This section reports the maximum atomic spin moments of 9 crystals of four elements. The values were computed at the rSCAN level using GPAW. The crystal structures had been relaxed with rev-vdW-DF2 before these calculations. Mean atomic masses are taken from the formula of each crystal.

```
crystal,max. spin moment of an atom (μB),mean atomic mass (u)
Mn2P2Se3S3 (Cm),4.25,50.5
AgAuReCl6 (R3),2.22,78.2
ZrReSnSe6 (P3m1),2.19,96.7
CuAuReCl6 (R3),2.18,73.3
VW3Te4Se4 (P3m1),1.05,119.1
Re4Te6SeS (P3m1),0.95,135.1
ReSnTe2S2 (P-6m2),0.66,104.0
CuGe2Sn3O6 (P4mm),0.11,55.1
CuGe2Pb3O6 (P4mm),0.09,77.2
```

The maximum atomic spin moment ranges from 0.09 μB for CuGe2Pb3O6 to 4.25 μB for Mn2P2Se3S3. There is no discernible relation between the mean atomic mass and the maximum atomic spin moment in these data. With mean atomic masses of 78.2 u and 77.2 u, AgAuReCl6 and CuGe2Pb3O6 are close in mean atomic mass. In maximum atomic spin moment they are far apart, at 2.22 μB and 0.09 μB. Calculations of this kind do not show whether all of these crystals can be made. Some of them exist only on paper.